The defect formation energy and density of states near the Fermi level of point defects in crystals that contain silicon

The table lists the defect formation energy and density of states near the Fermi level of 16 point defects in crystals that contain silicon. The values were calculated with r2SCAN in VASP 6.6.1.

```
crystal	crystal structure	defect	defect formation energy (eV)	DOS within 0.4 eV of the Fermi level (states/eV per atom)
Si4GeC3	Amm2	Ge interstitial, cell of 49 atoms	4.9	0.072
VSiC2	P3m1	C vacancy (site 1 of 6), cell of 47 atoms	1.4	0.365
Si5Ge2SnC4	Cm	Ge vacancy (next to 4 Si), cell of 23 atoms	0.7	0.123
Si3Ge4C	R3m	Si-on-C antisite, cell of 32 atoms	-2.8	0.092
Si7Ge3Sn2	P3m1	Ge vacancy (site 2 of 3), cell of 35 atoms	3.7	0.203
Ti3NbSi4	Pmmm	Nb-on-Ti antisite (next to 8 Si and 4 Ti), cell of 32 atoms	0.3	0.562
Ti2MoSi6	C222	O interstitial, cell of 37 atoms	-0.5	0.293
TiTaSi4	Amm2	Ta-on-Ti antisite, cell of 30 atoms	1.0	0.393
Ti2Ag2SiGe	Pmn2_1	Ti-on-Ag antisite (next to 2 Ag, 3 Ge, 1 Si and 6 Ti), cell of 24 atoms	-1.3	0.666
Mg2Pd3Si	R-3m	Pd-on-Si antisite, cell of 24 atoms	1.8	0.343
W3MoSi8	Cmmm	W vacancy (site 2 of 2), cell of 35 atoms	3.4	0.107
NbSi2	P6_222	Nb-on-Si antisite, cell of 27 atoms	1.2	0.326
TaNb2SiC4	P3m1	C interstitial, cell of 33 atoms	1.9	0.338
SiGeSn	P3m1	Ge vacancy (next to 4 Si), cell of 23 atoms	2.1	0.179
Si4Ge2SnC3	P3m1	C vacancy (site 2 of 3), cell of 29 atoms	0.2	0.179
HfTi7Si8	Pm	Ti vacancy (site 1 of 7), cell of 31 atoms	3.5	0.444
```

The Ti-on-Ag antisite in Ti2Ag2SiGe has the highest density of states near the Fermi level in the table (0.666 states/eV per atom). The lowest belongs to the Ge interstitial in Si4GeC3 (0.072 states/eV per atom). In this table, the density of states near the Fermi level and the defect formation energy show no clear relation. The 5 crystals that contain titanium have a mean density of states near the Fermi level of 0.472 states/eV per atom. The others have a mean of 0.212 states/eV per atom.

Each defect is neutral. Its energy is given for atoms exchanged with the pure elements.